### Computed values of density of states near the Fermi level and minimum optical phonon frequency for crystals of two elements

Below are 11 crystals of two elements with their density of states near the Fermi level and minimum optical phonon frequency. All values are calculated, with PBE in the unnamed code.

```json
[
  {"crystal": "Ga7Sn", "structure": "R3", "DOS within 0.2 eV of the Fermi level (states/eV per atom)": 0.44, "min. optical phonon at Γ (cm⁻¹)": 30.87},
  {"crystal": "W5Mo2", "structure": "Fmmm", "DOS within 0.2 eV of the Fermi level (states/eV per atom)": 0.50, "min. optical phonon at Γ (cm⁻¹)": 55.21},
  {"crystal": "Ge2C", "structure": "P-3m1", "DOS within 0.2 eV of the Fermi level (states/eV per atom)": 0.21, "min. optical phonon at Γ (cm⁻¹)": 67.10},
  {"crystal": "SnP3", "structure": "R-3m", "DOS within 0.2 eV of the Fermi level (states/eV per atom)": 0.24, "min. optical phonon at Γ (cm⁻¹)": 71.14},
  {"crystal": "La3Pb", "structure": "Cu3Au type", "DOS within 0.2 eV of the Fermi level (states/eV per atom)": 1.47, "min. optical phonon at Γ (cm⁻¹)": 72.26},
  {"crystal": "Ti2N", "structure": "rutile", "DOS within 0.2 eV of the Fermi level (states/eV per atom)": 0.50, "min. optical phonon at Γ (cm⁻¹)": 75.24},
  {"crystal": "FePt2", "structure": "I4/mmm", "DOS within 0.2 eV of the Fermi level (states/eV per atom)": 0.70, "min. optical phonon at Γ (cm⁻¹)": 83.73},
  {"crystal": "CaRh2", "structure": "cubic Laves", "DOS within 0.2 eV of the Fermi level (states/eV per atom)": 1.09, "min. optical phonon at Γ (cm⁻¹)": 90.04},
  {"crystal": "HfTi3", "structure": "P4/mmm", "DOS within 0.2 eV of the Fermi level (states/eV per atom)": 1.79, "min. optical phonon at Γ (cm⁻¹)": 97.15},
  {"crystal": "LaNi2", "structure": "cubic Laves", "DOS within 0.2 eV of the Fermi level (states/eV per atom)": 0.58, "min. optical phonon at Γ (cm⁻¹)": 97.20},
  {"crystal": "AlCo", "structure": "R-3m", "DOS within 0.2 eV of the Fermi level (states/eV per atom)": 0.89, "min. optical phonon at Γ (cm⁻¹)": 202.41}
]
```

Crystals with a higher density of states near the Fermi level mostly have a higher minimum optical phonon frequency as well. I note La3Pb and LaNi2 as one departure from the rule. The density of states near the Fermi level of La3Pb (1.47 states/eV per atom) is higher than that of LaNi2 (0.58 states/eV per atom), and still its minimum optical phonon frequency, 72.26 cm⁻¹, is lower than 97.20 cm⁻¹.